For this entry we calculated the density, minimum optical phonon frequency, mean nearest-neighbour distance and maximum zone-centre phonon frequency without LO shift of 8 crystals of space group Amm2 that contain oxygen, using PET-OMat-S as implemented in UPET 0.3.1.

```
crystal    density (g/cm³)  min. optical phonon at Γ (cm⁻¹)  mean nearest-neighbour distance (Å)  max. phonon at Γ, no LO shift (cm⁻¹)
TiCo2WO8              5.07                           101.48                                1.819                                909.65
KHf2BiO6              8.09                            44.78                                2.146                                749.72
ScTaPb2O6             8.60                            44.03                                2.058                                722.29
BaTiO3                5.70                            39.96                                2.069                                556.89
VSn2SbO6              4.67                          -118.12                                1.925                                795.72
MgV2GeO8              3.81                          -165.02                                1.787                                877.68
MgV2SiO8              3.42                          -177.32                                1.730                                908.09
MgV2SnO8              4.09                          -202.38                                1.872                                826.27
```

Where the minimum optical phonon frequency is higher, the density is usually higher too. Take TiCo2WO8 (minimum optical phonon frequency 101.48 cm⁻¹, density 5.07 g/cm³) and ScTaPb2O6 (minimum optical phonon frequency 44.03 cm⁻¹, density 8.60 g/cm³). The first has the higher minimum optical phonon frequency, but its density is lower, which goes against the trend.

No crystal in the table has a minimum optical phonon frequency above that of TiCo2WO8 (101.48 cm⁻¹) or below that of MgV2SnO8 (-202.38 cm⁻¹). Do not expect a clean trend down the group here: in MgV2SiO8 -177.32 cm⁻¹, MgV2GeO8 -165.02 cm⁻¹, MgV2SnO8 -202.38 cm⁻¹ the minimum optical phonon frequency neither rises nor falls throughout.

If you see a negative entry among these phonon frequencies, it is an imaginary frequency. That alone is enough to say the structure is not stable in this form.